# Defect formation energy and outward shift of the neighbours of point defects in crystals that contain germanium

We start from a table of 12 point defects in crystals that contain germanium. The columns give the defect formation energy and outward shift of the neighbours, which were obtained from PET-OMat-S calculations run in UPET.

| crystal | crystal structure | defect | defect formation energy (eV) | mean outward shift of neighbours (Å) |
|---|---|---|---|---|
| Ge7Te6Se | R3 | Se-on-Te antisite (site 1 of 2), cell of 28 atoms | -0.19 | -0.065 |
| SiGe11 | Cm | Si-on-Ge antisite (site 11 of 11), cell of 24 atoms | 0.07 | -0.040 |
| Ti3TaSi3Ge | Pmm2 | Ta-on-Ge antisite, cell of 32 atoms | 0.51 | -0.031 |
| AlCuGe2P4 | I-4 | Cu-on-Ge antisite (site 1 of 2), cell of 32 atoms | 1.02 | -0.084 |
| MnCo2Ge | Heusler | Ge-on-Co antisite, cell of 32 atoms | 2.32 | 0.079 |
| Ge2Sn | P3m1 | Sn vacancy (site 2 of 2), cell of 23 atoms | 2.39 | -0.386 |
| Si3Ge | R-3m | Si-on-Ge antisite, cell of 32 atoms | 2.44 | -0.077 |
| Si5Ge7 | Cm | Si vacancy (site 4 of 5), cell of 35 atoms | 2.56 | -0.289 |
| Si7Ge | R3m | Si vacancy (site 6 of 7), cell of 31 atoms | 3.44 | -0.098 |
| GeS2 | I-42d | S-on-Ge antisite, cell of 24 atoms | 3.74 | 0.037 |
| Hf2SiGeO8 | I-4 | Si-on-Hf antisite (site 2 of 2), cell of 24 atoms | 6.79 | -0.035 |
| Ge2SiN4 | Pm | Si vacancy (site 2 of 2), cell of 27 atoms | 10.01 | 0.385 |

The outward shift of the neighbours and the defect formation energy do not seem to follow each other here in any clear way. Of all the crystals listed, the Si vacancy in Ge2SiN4 has the largest outward shift of the neighbours, 0.385 Å, while the Sn vacancy in Ge2Sn has the smallest, -0.386 Å.